The table lists the work function, surface energy and density of states near the Fermi level of 12 films with (0001) faces, calculated with PBE in GPAW 26.7.0.

| crystal | crystal structure | film | work function (eV) | surface energy (J/m²) | DOS within 0.2 eV of the Fermi level (states/eV per atom) |
|---|---|---|---|---|---|
| Sc(0001) | hcp | 5.2 Å | 3.35 | 1.191 | 3.00 |
| ScHf3(0001) | P6_3/mmc | 5.0 Å | 4.00 | 1.545 | 1.77 |
| TaW3(0001) | R-3m | 4.6 Å | 3.79 | 3.427 | 1.15 |
| NbSi2(0001) | P6_422 | 6.6 Å | 4.07 | 2.257 | 0.96 |
| HfSn2(0001) | P6_222 | 7.7 Å | 4.03 | 1.177 | 0.95 |
| NbW4(0001) | R-3m | 9.3 Å | 4.17 | 3.365 | 0.80 |
| Hf3Sb(0001) | P6_3/mmc | 10.3 Å | 4.08 | 1.114 | 0.76 |
| Tl(0001) | hcp | 13.9 Å | 3.45 | 0.307 | 0.53 |
| Mg3Au(0001) | P-3c1 | 4.3 Å | 3.23 | 0.772 | 0.48 |
| Ga3Ni2(0001) | P-3m1 | 9.9 Å | 4.26 | 1.348 | 0.37 |
| Ag3As(0001) | P6_3/mmc | 4.8 Å | 4.39 | 0.579 | 0.34 |
| Ag(0001) | P6_3/mmc | 12.1 Å | 4.51 | 0.715 | 0.29 |

Of the crystals in the table, TaW3(0001) has the highest surface energy at 3.427 J/m², and Tl(0001) has the lowest, at 0.307 J/m². The surface energy generally follows the density of states near the Fermi level. A higher density of states near the Fermi level usually comes with a higher surface energy, though not in every case. The trend does not hold everywhere. Compared with NbW4(0001), Sc(0001) has a higher density of states near the Fermi level (3.00 states/eV per atom against 0.80 states/eV per atom), but its surface energy is lower (1.191 J/m² against 3.365 J/m²).